The table lists the width of the top valence band, lattice parameter a and c/a ratio of 6 crystals with the rutile structure, calculated with PBE in the unnamed code.

| crystal | top valence band width (eV) | a (Å) | c/a |
|---|---|---|---|
| SiO2 | 2.6 | 4.24 | 0.64 |
| TiO2 | 1.6 | 4.64 | 0.64 |
| GeO2 | 1.8 | 4.49 | 0.65 |
| MgF2 | 0.8 | 4.70 | 0.66 |
| ZnF2 | 1.1 | 4.80 | 0.66 |
| SnO2 | 1.2 | 4.83 | 0.67 |

The series SiO2 0.64, GeO2 0.65, SnO2 0.67 differed in one element only, taken down a group, and the c/a ratio rose throughout. Where the c/a ratio was larger, the lattice parameter a was usually larger too. A counterexample was GeO2 compared with TiO2. Its c/a ratio of 0.65 exceeded the 0.64 of TiO2, but its lattice parameter a of 4.49 Å was smaller than the 4.64 Å of TiO2.